We calculated the transverse speed of sound, elastic constant C11 and lattice parameter a of 7 crystals of space group P4/nmm that contain carbon using PBEsol as implemented in the unnamed plane-wave code, and the results are collected in the following table.

| crystal | transverse speed of sound (km/s) | C11 (GPa) | a (Å) |
|---|---|---|---|
| LaRuC | 2.16 | 171.20 | 3.7105 |
| ZrCoBC | 4.40 | 411.29 | 3.3532 |
| YMnC | 2.94 | 229.54 | 3.2903 |
| HfTaC2 | 3.99 | 566.38 | 3.1959 |
| NbWC | 3.57 | 473.94 | 3.1834 |
| HfTiC2 | 4.44 | 494.65 | 3.1667 |
| TaNbC2 | 4.40 | 610.86 | 3.1419 |

The lattice parameter a ranges from 3.1419 Å for TaNbC2 to 3.7105 Å for LaRuC. Across the table, the lattice parameter a generally runs opposite to the elastic constant C11: where the elastic constant C11 is higher, the lattice parameter a is usually smaller. For ZrCoBC and YMnC the tendency does not hold. With 411.29 GPa, the elastic constant C11 of ZrCoBC is higher than the 229.54 GPa of YMnC, yet its lattice parameter a, 3.3532 Å, is larger than 3.2903 Å.